Here we give calculated elastic constant C11 and minimum direct gap for 19 crystals with the rock-salt structure. All values come from PBEsol runs in GPAW 26.7.0.

```
crystal	C11 (GPa)	minimum direct gap (eV)
CsH	27	2.052
BaS	105	2.096
AgI	75	2.498
MgSe	128	2.528
AgBr	78	2.568
LiH	93	2.728
SrS	124	2.807
CaSe	119	2.870
CaS	139	3.036
SrO	184	3.319
MgS	155	3.707
CsI	25	3.910
CaO	228	3.959
CsBr	30	4.328
NaH	49	4.527
MgO	297	4.621
CsCl	35	4.941
NaCl	58	5.046
BeO	345	8.463
```

In this set, the minimum direct gap is largest for BeO (8.463 eV) and smallest for CsH (2.052 eV). Within this set, minimum direct gap and elastic constant C11 appear unrelated. Taken as a group, the 4 crystals that contain oxygen have a mean minimum direct gap of 5.090 eV, while the others have one of 3.309 eV.